The table reports effective electron mass and effective hole mass for 9 crystals that contain selenium. These values were not measured but calculated, with LDA in SIESTA 5.4.2. Prior to these calculations, the structures were relaxed with rev-vdW-DF2.

```
crystal      structure  electron mass (mₑ)  hole mass (mₑ)
Zr2SeS3           P3m1               0.692           0.290
Ge4TeSe2S           Pm               0.261           0.303
GeSnSe2         Pmc2_1               0.234           0.348
Ge3SnSe4            Pm               0.218           0.388
Sc2Ge2Se5        P-3m1               0.238           0.654
Mo2SeS3           P3m1               0.595           0.830
Mo2Te3Se         P-6m2               0.675           1.416
W2Te3Se           C2/m               0.490           1.466
W2Mo2Te6SeS         Pm               0.542           2.292
```

Within this set, the effective hole mass cannot be inferred from the effective electron mass, as no clear trend connects the two. Values of the effective hole mass range from 0.290 mₑ for Zr2SeS3 to 2.292 mₑ for W2Mo2Te6SeS. Averaged over the 3 crystals that contain molybdenum, the effective hole mass is 1.513 mₑ. For the other crystals, the average is 0.575 mₑ.